I calculated the density, formation energy and mean nearest-neighbour distance of 15 crystals that contain aluminium with PET-OMat-S in UPET 0.3.1 and list the results in the table below. Unlike the other columns, the mean atomic mass requires no calculation and is derived from the formula alone.

```
crystal      structure  density (g/cm³)  mean atomic mass (u)  formation energy (eV/atom)  mean nearest-neighbour distance (Å)
Al6S7           P2_1/m             2.65                    30                     -0.8188                                 2.41
Cs2NaAlH6        Fm-3m             3.31                    32                     -0.2499                                 2.13
AlGa2N3           C2/m             6.19                    35                     -0.4299                                 2.08
Al5GaAsP5         Pmm2             2.82                    36                     -0.5664                                 2.39
Li2AlInSeS3         P1             3.05                    41                     -1.0912                                 2.36
MnCr3AlGa         P4mm             6.89                    51                     -0.1125                                 2.45
Al6CoRh5          Cmmm             7.70                    61                     -0.9948                                 2.55
Ga3AlAs4            Cm             4.68                    67                     -0.3638                                 2.48
AlGaInAs3           Pm             4.73                    73                     -0.3299                                 2.52
AlCdSbS            R3m             4.33                    73                     -0.4449                                 2.48
AlCoAg2           P3m1             8.15                    75                      0.0424                                 2.59
AlCuAg2             Cm             8.19                    77                     -0.0626                                 2.63
InAlSb2             Cm             6.12                    96                      0.0403                                 2.89
Ta4AlC3       P6_3/mmc            12.65                    98                     -0.6259                                 2.28
AlGa3In2Sb6       Pmm2             5.15                   100                     -0.1197                                 2.73
```

In terms of mean nearest-neighbour distance, InAlSb2 (2.89 Å) and AlGa2N3 (2.08 Å) mark the two ends of the set. In general, the mean nearest-neighbour distance is larger where the mean atomic mass is higher, although the trend is not strict. An exception: Ta4AlC3 has a higher mean atomic mass than Al6CoRh5 (98 u against 61 u), yet its mean nearest-neighbour distance of 2.28 Å is smaller than the 2.55 Å of Al6CoRh5. These calculations do not show whether all of these crystals can be made, and some of them exist only on paper.